The table below lists the Young's modulus and lattice parameter a of 7 crystals of space group P-4m2 that contain nitrogen, all calculated with PET-OMat-S+D3(BJ) in UPET.

```
crystal	Young's modulus (GPa)	a (Å)
InBN2	278.43	2.92
Ga3InN4	225.52	3.27
InAlN2	204.55	3.30
YGaN2	92.58	3.48
ScInN2	119.79	3.50
YScN2	100.31	3.59
YInN2	85.86	3.66
```

There is a clear tendency here for a larger lattice parameter a to come with a lower Young's modulus. The trend does not hold for ScInN2 and YGaN2. With 3.50 Å against 3.48 Å, ScInN2 is the one whose lattice parameter a is larger, but its Young's modulus is higher (119.79 GPa against 92.58 GPa).

Of all the crystals here, YInN2 has the largest lattice parameter a (3.66 Å) and InBN2 the smallest (2.92 Å). Split the table in two. The 3 crystals that contain yttrium average 3.58 Å in lattice parameter a, the others 3.25 Å.